The rows hold 6 crystals of space group P4_12_12. Their lattice parameter a, maximum zone-centre phonon frequency without LO shift and density are calculated values, obtained with PET-OMat-S in UPET 0.3.1. The mean atomic masses need no calculation. The formulas fix them.

| crystal | a (Å) | mean atomic mass (u) | max. phonon at Γ, no LO shift (cm⁻¹) | density (g/cm³) |
|---|---|---|---|---|
| HgP4 | 5.310 | 65 | 423.9 | 4.99 |
| CdP4 | 5.254 | 47 | 440.7 | 3.74 |
| SnF2 | 5.253 | 52 | 406.4 | 4.47 |
| GeO2 | 5.092 | 35 | 889.1 | 3.68 |
| CO2 | 4.078 | 15 | 1224.6 | 3.12 |
| SiO2 | 5.081 | 20 | 1175.9 | 2.18 |

Crystals with a larger lattice parameter a tend to have a higher mean atomic mass. CdP4 breaks the tendency. With 5.254 Å, its lattice parameter a is larger than the 5.253 Å of SnF2. Its mean atomic mass of 47 u is lower than the 52 u of SnF2.

Of the crystals, 3 contain oxygen. Their mean lattice parameter a is 4.750 Å, against 5.272 Å for the others. The largest lattice parameter a belongs to HgP4 (5.310 Å), and the smallest lattice parameter a to CO2 (4.078 Å).